The table lists defect formation energy, maximum shift of a host atom and outward shift of the neighbours for 14 point defects in crystals that contain aluminium. All values were calculated with SevenNet-0 in SevenNet 0.13.0.

| crystal | crystal structure | defect | defect formation energy (eV) | max. shift of a host atom (Å) | mean outward shift of neighbours (Å) |
|---|---|---|---|---|---|
| Al3InO6 | R3 | O vacancy (3-fold site), cell of 39 atoms | 6.434 | 0.452 | 0.2 |
| AlN | zinc blende | Al-on-N antisite, cell of 32 atoms | 7.200 | 0.438 | 0.4 |
| AlInO3 | C2/m | In-on-Al antisite, cell of 30 atoms | 4.188 | 0.297 | 0.2 |
| Al2Rh | P4/mmm | Al vacancy, cell of 23 atoms | 1.442 | 0.286 | -0.1 |
| AlGa3O6 | Cm | O vacancy (site 2 of 6), cell of 29 atoms | 4.616 | 0.276 | -0.1 |
| BaAl2Se2S2 | Cccm | Se vacancy, cell of 41 atoms | 2.926 | 0.274 | 0.3 |
| ScAl2InO6 | R3 | Al vacancy (site 2 of 2), cell of 39 atoms | 11.331 | 0.193 | 0.2 |
| Al2SbAs | R3m | Sb-on-As antisite, cell of 28 atoms | 0.568 | 0.156 | 0.2 |
| TiTaAl6 | P-6m2 | Al vacancy (site 2 of 2), cell of 23 atoms | 1.368 | 0.121 | 0.0 |
| Al4CuRh | I422 | Cu vacancy, cell of 23 atoms | 0.435 | 0.113 | -0.1 |
| AlInP2 | P-4m2 | P-on-Al antisite, cell of 32 atoms | 1.768 | 0.060 | -0.1 |
| Al3Ga2InN6 | P3m1 | Ga-on-Al antisite (site 1 of 3), cell of 36 atoms | 1.794 | 0.058 | 0.1 |
| Al6Co3NiRu2 | Pmmm | Ni-on-Ru antisite, cell of 24 atoms | 0.160 | 0.057 | 0.0 |
| Al4Ni | R-3m | Al vacancy (3-fold site), cell of 34 atoms | 1.104 | 0.053 | 0.0 |

Sorting by the maximum shift of a host atom roughly sorts the crystals by the defect formation energy as well, in the same direction. The In-on-Al antisite in AlInO3 and the Al vacancy in ScAl2InO6 go against the tendency. The maximum shift of a host atom is larger for the In-on-Al antisite in AlInO3, at 0.297 Å against 0.193 Å. Its defect formation energy is still lower, at 4.188 eV against 11.331 eV. For the 4 crystals that contain oxygen, the mean defect formation energy is 6.642 eV. For the rest it is 1.877 eV. The defect energies refer to the pure elements as the source and sink of atoms. The defects carry no charge.